Crystals of space group Pmm2: density of states near the Fermi level and Fermi velocity

Using PBE in GPAW, we calculated the density of states near the Fermi level and Fermi velocity of 8 crystals of space group Pmm2, and the results are listed below. For the record, PBEsol was used to relax the crystal structures before these values were calculated. The mean atomic mass is not a calculated result. It follows directly from the formula.

```
crystal  mean atomic mass (u)  DOS within 0.2 eV of the Fermi level (states/eV per atom)  mean Fermi velocity (×10⁵ m/s)
GaBSbP                  58.32                                                      0.299                             8.2
Ge2SnPb                117.79                                                      0.183                             5.7
GaSbAsN                 70.10                                                      0.242                             5.7
GaInAsN                 68.37                                                      0.235                             5.1
TaWN2                   98.20                                                      0.391                             5.1
ScNbGa2                 69.33                                                      0.694                             3.1
FeCo2Pt                 92.20                                                      0.886                             2.7
Ti2AuPd                 99.78                                                      1.150                             2.6
```

Of all entries, Ti2AuPd has the highest density of states near the Fermi level at 1.150 states/eV per atom, and Ge2SnPb has the lowest density of states near the Fermi level at 0.183 states/eV per atom. Crystals with a higher density of states near the Fermi level tend to have a lower Fermi velocity, though there are exceptions. Exceptions exist. For GaBSbP, the density of states near the Fermi level is 0.299 states/eV per atom and the Fermi velocity 8.2 ×10⁵ m/s, for GaInAsN they are 0.235 states/eV per atom and 5.1 ×10⁵ m/s, so the density of states near the Fermi level of GaBSbP is higher while its Fermi velocity is higher. On average, the density of states near the Fermi level is 0.289 states/eV per atom for the 3 crystals that contain nitrogen, and 0.642 states/eV per atom for the others.